# Calculated values of band gap, formation energy and mean nearest-neighbour distance for a set of crystals of space group Cmc2_1

The table below lists the band gap, formation energy and mean nearest-neighbour distance of 9 crystals of space group Cmc2_1, all calculated with PBEsol in GPAW 26.7.0.

\begin{tabular}{lrrr}
\hline
crystal & band gap (eV) & formation energy (eV/atom) & mean nearest-neighbour distance (Å) \\
\hline
Pd3PtGe4 & 0.000 & -0.5244 & 2.4844 \\
Ni4Si3Ge & 0.000 & -0.5275 & 2.2796 \\
RbYCdAs2 & 0.786 & -0.6911 & 2.8801 \\
GaB2As3 & 0.797 & -0.0302 & 2.1390 \\
GePbO2 & 1.439 & -1.0992 & 1.9947 \\
TaInO4 & 2.321 & -2.2680 & 1.9609 \\
ScIn2N3 & 1.550 & -0.5802 & 2.1087 \\
GeSb2O5 & 2.192 & -1.4462 & 1.8919 \\
ZrSiO4 & 5.048 & -3.0048 & 1.6866 \\
\hline
\end{tabular}

Among the crystals in the table, RbYCdAs2 has the largest mean nearest-neighbour distance at 2.8801 Å, and ZrSiO4 has the smallest at 1.6866 Å. There is a general trend in the table for the mean nearest-neighbour distance to be smaller where the band gap is larger. The trend does not hold for RbYCdAs2 and Ni4Si3Ge. RbYCdAs2 has a larger band gap than Ni4Si3Ge (0.786 eV and 0.000 eV). Its mean nearest-neighbour distance of 2.8801 Å is still larger than the 2.2796 Å of Ni4Si3Ge. For RbYCdAs2 and GaB2As3 the band gap is almost the same (0.786 eV versus 0.797 eV), yet the mean nearest-neighbour distance of RbYCdAs2 is 2.8801 Å and that of GaB2As3 is 2.1390 Å.